For 8 films that contain oxygen, the surface energy, electron affinity and minimum direct gap were calculated with r2SCAN in GPAW 26.7.0, and the table gathers the results.

```
crystal         crystal structure   film  surface energy (J/m²)  electron affinity (eV)  minimum direct gap (eV)
YNbO4(010)                   Imm2  6.6 Å                   0.75                     2.3                      4.7
NbSi2BiO8(100)              I-4m2  3.4 Å                   0.77                     5.3                      1.4
ZrHfO4(010)                    Pc  5.0 Å                   1.82                     3.6                      4.0
SnO2(100)                  rutile  7.3 Å                   1.47                     6.2                      2.4
Cu2O(111)                   Pn-3m  7.3 Å                   0.97                     4.1                      0.8
ZrO2(100)                P4_2/mnm  9.7 Å                   1.30                     3.4                      4.5
MgTi2O5(001)                 Cmcm  5.0 Å                   1.44                     3.0                      3.5
AgReO4(001)                I4_1/a  8.5 Å                   0.28                     5.2                      2.3
```

At the top stands SnO2(100), whose electron affinity of 6.2 eV is the largest in the table. At the other end lies YNbO4(010), at 2.3 eV. Crystals with a larger minimum direct gap tend to have a smaller electron affinity. The rule does not hold for every pair. SnO2(100) has a larger minimum direct gap than Cu2O(111) (2.4 eV against 0.8 eV), yet a larger electron affinity (6.2 eV against 4.1 eV).